Calculated band gaps of crystals of space group R3m that contain phosphorus

Using VASP 6.6.1 at the MS1 level, we obtain the band gaps of 6 crystals of space group R3m that contain phosphorus, listed in the table. A relaxation with r2SCAN precedes these calculations and fixes the structures. The column for the mean atomic mass follows from each formula and needs no calculation.

```
crystal,mean atomic mass (u),band gap (eV)
In5SbAsP3,86.4,0.00
Ga7Sb2As4P,75.9,0.00
B5SbAsP3,34.4,0.45
AlGa4P4N,44.4,0.63
Al5SbAsP3,42.5,0.52
In7Sb2As4P,98.4,0.00
```

Crystals with a larger band gap mostly have a lower mean atomic mass. A comparison of AlGa4P4N and B5SbAsP3 runs against this tendency. AlGa4P4N has the larger band gap of the two (0.63 eV against 0.45 eV), while its mean atomic mass (44.4 u) is higher than that of B5SbAsP3 (34.4 u).